Screening of crystals of space group Cmmm by formation energy and mean nearest-neighbour distance

Using MACE with MACE-MPA-0, we computed the formation energy and mean nearest-neighbour distance for a set of 16 crystals of space group Cmmm, listed in the table that follows. Mean atomic masses are included for reference. They come from the formulas, not from the calculations.

```
crystal     formation energy (eV/atom)  mean nearest-neighbour distance (Å)  mean atomic mass (u)
HfCrN                          -0.8662                                 2.02                    81
Ta5CrC6                        -0.5227                                 2.18                    86
Ta5WC6                         -0.5118                                 2.21                    97
Zn4Ni3Ag                       -0.1789                                 2.55                    68
SrCaFe4As4                     -0.5217                                 2.48                    65
Lu2CoRu5B4                     -0.4922                                 2.29                    80
LaGdRu4Si4                     -0.9026                                 2.56                    81
Si3CO8                         -1.8296                                 1.71                    19
Ta5MoC6                        -0.5313                                 2.21                    89
BiSbSeO2                       -1.0421                                 2.46                    88
Fe3Ni2Pt                       -0.1124                                 2.55                    80
Ni2PdPt                        -0.0462                                 2.63                   105
CuRh                            0.1368                                 2.59                    83
Co2IrRuSi8                     -0.4332                                 2.35                    53
TiSnO4                         -2.4816                                 2.00                    38
HfTiN                          -1.3155                                 2.14                    80
```

The largest mean nearest-neighbour distance belongs to Ni2PdPt and the smallest mean nearest-neighbour distance to Si3CO8, with 2.63 Å and 1.71 Å respectively. As a rule, though not without exceptions, a crystal with a larger mean nearest-neighbour distance in this table also has a higher formation energy. An exception to this trend shows up with LaGdRu4Si4 and Lu2CoRu5B4. Although LaGdRu4Si4 has the larger mean nearest-neighbour distance of the two (2.56 Å against 2.29 Å), its formation energy is lower, at -0.9026 eV/atom against -0.4922 eV/atom. The mean nearest-neighbour distance hardly separates HfCrN from TiSnO4 (2.02 Å against 2.00 Å), while the formation energy does, at -0.8662 eV/atom and -2.4816 eV/atom.